For 10 point defects in crystals that contain tellurium, the defect formation energy, maximum shift of a host atom and maximum gap near the Fermi level were calculated with r2SCAN in the unnamed code and are given in the table.

```
crystal        crystal structure                                                      defect  defect formation energy (eV)  max. shift of a host atom (Å)  max. gap near the Fermi level (eV)
MgAg2GeTe4                 I-42m                         Mg-on-Ag antisite, cell of 32 atoms                          -1.2                          0.068                               0.568
ZrHfTeS3                       –                   S-on-Te antisite, sheet, cell of 36 atoms                          -1.2                          0.072                               0.516
Zn3CdHg3Te7                  R3m           Hg-on-Zn antisite (site 2 of 3), cell of 42 atoms                           0.6                          0.181                               0.263
Zn3Hg3Te2Se3S               P31m                         Hg-on-Zn antisite, cell of 36 atoms                           1.0                          0.181                               0.311
RbTlTe                      Pnma                           Tl interstitial, cell of 25 atoms                           1.3                          0.429                               1.034
In4Te5S                       Cm                  Te vacancy (site 2 of 3), cell of 29 atoms                           1.8                          1.582                               0.814
Pb3TeSeS                    P3m1  Se-on-Pb antisite (next to 3 S and 3 Se), cell of 24 atoms                           2.5                          0.186                               0.767
MgZn6Te7                     R3m                  Zn vacancy (site 2 of 6), cell of 41 atoms                           2.8                          0.225                               1.533
Cd2TeSe                    P-4m2                                Se vacancy, cell of 31 atoms                           3.0                          0.768                               1.362
ZrHf2Te2S4                     –                         Hf vacancy, sheet, cell of 35 atoms                           6.6                          0.923                               0.956
```

Among the crystals listed, the maximum shift of a host atom is largest for the Te vacancy in In4Te5S at 1.582 Å and smallest for the Mg-on-Ag antisite in MgAg2GeTe4 at 0.068 Å. The maximum shift of a host atom mostly increases along with the defect formation energy. This does not hold for the Se-on-Pb antisite in Pb3TeSeS and the Tl interstitial in RbTlTe. The defect formation energy of the Se-on-Pb antisite in Pb3TeSeS is higher, 2.5 eV against 1.3 eV, while its maximum shift of a host atom is smaller, 0.186 Å against 0.429 Å. With atoms exchanged with the pure elements as reference, the energies of the neutral defects are given.